**Results for crystals of four elements: density, volume per atom and elastic constant C33**

For 14 crystals of four elements, density, volume per atom and elastic constant C33 were calculated with SevenNet-0 using SevenNet 0.13.0. The results are given below. Mean atomic mass is given for reference and is fixed by the formula of each crystal.

| crystal | structure | mean atomic mass (u) | density (g/cm³) | volume per atom (Å³) | C33 (GPa) |
|---|---|---|---|---|---|
| MnFeCo4Ni2 | P3m1 | 58.0 | 9.0 | 10.69 | 440 |
| YScAlN3 | P3m1 | 33.8 | 4.8 | 11.60 | 378 |
| AlFeBi2O6 | R3 | 59.7 | 8.3 | 11.97 | 133 |
| Co3NiSiSn | P3m1 | 63.7 | 8.6 | 12.26 | 235 |
| TiTaCo3Ru3 | P-4m2 | 88.6 | 11.0 | 13.35 | 261 |
| BaCaHf2O6 | P4/mmm | 63.0 | 7.3 | 14.32 | 320 |
| ZrAlCuAg | P4mm | 72.4 | 7.2 | 16.70 | 130 |
| TbY2ClO4 | P4/mmm | 54.5 | 5.2 | 17.25 | 95 |
| ZnInNiSb | P3m1 | 90.2 | 7.6 | 19.64 | 113 |
| YScAl2As4 | I4/mmm | 60.9 | 4.7 | 21.39 | 158 |
| CaInAsO | P6_3mc | 61.5 | 4.6 | 22.18 | 71 |
| Mg2Zn3Se2S3 | R3m | 49.9 | 3.6 | 22.73 | 107 |
| Al2Ga3Sb2As3 | I-4m2 | 73.1 | 4.7 | 26.07 | 73 |
| K4NaCuSb2 | R-3m | 60.8 | 2.9 | 34.39 | 35 |

Of all entries, MnFeCo4Ni2 shows the highest elastic constant C33 (440 GPa) and K4NaCuSb2 the lowest (35 GPa). A larger volume per atom mostly goes with a lower elastic constant C33 in this table.

BaCaHf2O6 and AlFeBi2O6 do not follow this tendency. BaCaHf2O6 has the larger volume per atom (14.32 Å³ against 11.97 Å³), but its elastic constant C33 is higher (320 GPa against 133 GPa). YScAl2As4 and ZrAlCuAg also depart from the tendency. YScAl2As4 has the larger volume per atom, 21.39 Å³ compared with 16.70 Å³, but its elastic constant C33 of 158 GPa is higher than the 130 GPa of ZrAlCuAg.